### Minimum direct gap and formation energy of crystals of space group P3m1

Table of minimum direct gap and formation energy for 7 crystals of space group P3m1. The calculations were done in GPAW with r2SCAN. The column for mean atomic mass is just taken from the formula, no calculation involved.

| crystal | mean atomic mass (u) | minimum direct gap (eV) | formation energy (eV/atom) |
|---|---|---|---|
| ScGa5N6 | 40 | 2.48 | −0.7918 |
| NaAgBr2 | 73 | 2.32 | −1.2179 |
| CdPbS2 | 96 | 2.12 | −0.6122 |
| LiAlTe2 | 72 | 1.54 | −0.7018 |
| BePbS2 | 70 | 1.29 | −0.6948 |
| Al5InSb4As2 | 74 | 0.72 | −0.3445 |
| Zn2CdHg3Se6 | 110 | 0.16 | −0.5148 |

In most cases the crystal with the higher formation energy has the smaller minimum direct gap. Compare ScGa5N6 with NaAgBr2: formation energy is −0.7918 eV/atom and −1.2179 eV/atom, minimum direct gap is 2.48 eV and 2.32 eV. So ScGa5N6 has the higher formation energy but the larger minimum direct gap.